Calculation of maximum zone-centre phonon frequency without LO shift, minimum optical phonon frequency and effective electron mass for crystals of space group R3m

The table lists the maximum zone-centre phonon frequency without LO shift, minimum optical phonon frequency and effective electron mass of 9 crystals of space group R3m, as calculated with r2SCAN in VASP. It should be kept in mind that the mean atomic mass is given by the formula alone.

```
crystal	max. phonon at Γ, no LO shift (cm⁻¹)	min. optical phonon at Γ (cm⁻¹)	mean atomic mass (u)	electron mass (mₑ)
Mg2TeSe	303	47.9	63.80	0.22
Al2Ga2Sb3As	337	40.5	79.20	0.13
AlTlAsP	414	51.8	84.31	0.05
KNbO3	592	187.0	36.00	0.78
GaBAsP	716	107.6	46.61	0.31
Al3B2As3P2	743	61.8	38.93	0.27
ScBN2	1003	110.9	20.95	1.39
AlBN2	1025	318.7	16.45	0.42
InBN2	1162	82.7	38.41	0.19
```

- A tendency is seen for the effective electron mass to fall as the mean atomic mass rises: a higher mean atomic mass mostly goes with a smaller effective electron mass.
- This tendency is not followed by GaBAsP and InBN2. Although GaBAsP has the higher mean atomic mass (46.61 u, compared with 38.41 u for InBN2), its effective electron mass of 0.31 mₑ is larger than the 0.19 mₑ of InBN2.
- For the 4 entries that contain arsenic, the mean effective electron mass comes to 0.19 mₑ. The other entries give a mean of 0.60 mₑ.